We calculated the band gaps of 12 crystals that contain bismuth with HSE06, using VASP 6.6.1. The results are shown in the table below. The atomic positions and cell shapes come from an earlier relaxation with PBEsol. The mean atomic mass in the table comes from the formula of each crystal, not from the calculations.

| crystal | structure | mean atomic mass (u) | band gap (eV) |
|---|---|---|---|
| Na2BiSbO6 | R3 | 47.3 | 1.728 |
| AlBiO3 | cubic perovskite | 56.8 | 2.816 |
| MgBi2O6 | C2/m | 59.8 | 1.625 |
| AlGaBi2O6 | R3 | 61.1 | 4.213 |
| Ba2TaBiO6 | C2/m | 76.1 | 3.444 |
| KMgBi | P4/nmm | 90.8 | 1.086 |
| Sr3BiN | Pm-3m | 97.2 | 0.888 |
| Bi4PBrO4 | C2/m | 101.1 | 0.857 |
| AlGaBi2 | P3m1 | 128.7 | 0.000 |
| Cs4NiPdBi4 | C2/m | 153.3 | 0.893 |
| BiSb | rock salt | 165.4 | 0.000 |
| BiSb | NiAs type | 165.4 | 0.000 |

It helps to compare groups. Among the 6 crystals that contain oxygen, the band gap averages 2.447 eV, whereas the remaining crystals average 0.478 eV. Comparing any two crystals in the table, the one with the higher mean atomic mass will usually have the smaller band gap. This is a general pattern rather than a rule without exceptions. AlGaBi2O6 does not follow this pattern. Its mean atomic mass of 61.1 u is higher than the 47.3 u of Na2BiSbO6, yet its band gap, 4.213 eV, is larger than that of Na2BiSbO6 (1.728 eV). Likewise, Ba2TaBiO6 and MgBi2O6 do not fit the tendency. The mean atomic mass of Ba2TaBiO6 (76.1 u) is higher than that of MgBi2O6 (59.8 u), while the band gap of Ba2TaBiO6 (3.444 eV) is larger than the band gap of MgBi2O6 (1.625 eV).